## Mean nearest-neighbour distance, density of states near the Fermi level and formation energy in crystals of space group P-3m1

Calculations with r2SCAN+rVV10, performed in VASP 6.6.1, provide the mean nearest-neighbour distance, density of states near the Fermi level and formation energy of 12 crystals of space group P-3m1, which are shown in the table.

| crystal | mean nearest-neighbour distance (Å) | DOS within 0.2 eV of the Fermi level (states/eV per atom) | formation energy (eV/atom) |
|---|---|---|---|
| GeSeS | 2.483 | 0.130 | -0.24 |
| SnTeSe | 2.870 | 0.430 | -0.13 |
| In2Ge2Te5 | 2.879 | 0.224 | -0.23 |
| AlAuTe2 | 2.874 | 0.319 | -0.11 |
| Ti3PO2 | 2.210 | 0.702 | -2.02 |
| TaSnSe2S2 | 2.583 | 0.349 | -0.73 |
| ScBP2 | 2.250 | 0.238 | -0.49 |
| TiTaTe4 | 2.781 | 0.552 | -0.61 |
| GaAuTe2 | 2.901 | 0.419 | -0.05 |
| Cd3Te2Se | 2.945 | 0.308 | -0.46 |
| ReSeS | 2.430 | 0.793 | -0.26 |
| Ga2Fe2O5 | 1.937 | 0.255 | -1.73 |

In general, the formation energy is higher where the mean nearest-neighbour distance is larger, with some exceptions. Not every pair follows this rule. With 2.945 Å against 2.870 Å, Cd3Te2Se has a larger mean nearest-neighbour distance than SnTeSe, but its formation energy is lower: -0.46 eV/atom compared with -0.13 eV/atom. Although Ti3PO2 and ScBP2 are almost equal in mean nearest-neighbour distance, at 2.210 Å and 2.250 Å, their formation energy differs markedly: -2.02 eV/atom against -0.49 eV/atom. Of all the entries, Ga2Fe2O5 shows the smallest mean nearest-neighbour distance and Cd3Te2Se the largest, with values of 1.937 Å and 2.945 Å respectively.